## Calculated surface energy, mean nearest-neighbour distance, band gap and work function for films that contain barium

For 13 films that contain barium, the surface energy, mean nearest-neighbour distance, band gap and work function given below were calculated with PBE using Quantum ESPRESSO 7.5.

```
crystal          crystal structure    film  surface energy (J/m²)  mean nearest-neighbour distance (Å)  band gap (eV)  work function (eV)
Ba2Sn(010)                    Pnma   8.5 Å                  0.473                                3.421            0.0                 2.6
BaYAs(100)                  I4/mmm   4.5 Å                  0.301                                3.028            0.0                 2.5
Ba2CaOsO6(110)               Fm-3m   9.0 Å                  0.881                                2.141            0.0                 3.6
BaHfZn2(110)                P4/mmm   7.5 Å                  0.669                                2.950            0.0                 2.8
BaLaBi(010)                   Imm2   7.8 Å                  0.437                                3.484            0.0                 2.7
BaS2(100)                     Cmmm   6.5 Å                  0.884                                2.646            0.0                 3.6
BaRu2As2(101)               I4/mmm   7.9 Å                  1.199                                2.621            0.0                 4.1
Ba2InBi(110)                  Amm2   3.6 Å                  0.384                                3.293            0.0                 2.5
BaHfBiSb(11-20)                R3m   6.6 Å                  0.611                                3.035            0.0                 3.3
BaMn2As2(101)               I4/mmm  11.2 Å                  0.791                                2.570            0.0                 3.8
BaNi2As2(010)                 C2/m   8.4 Å                  0.601                                2.514            0.0                 3.8
BaMnO3(11-20)             P6_3/mmc  11.5 Å                  0.723                                2.071            0.0                 4.4
BaNiCuAs2(100)               I-4m2   6.3 Å                  0.739                                2.546            0.0                 3.6
```

Comparing any two crystals, the one with the higher surface energy usually has the larger work function too. BaS2(100) and BaMnO3(11-20) go against this tendency: BaS2(100) has the higher surface energy (0.884 J/m² against 0.723 J/m²), yet its work function, 3.6 eV, is smaller than that of BaMnO3(11-20), 4.4 eV.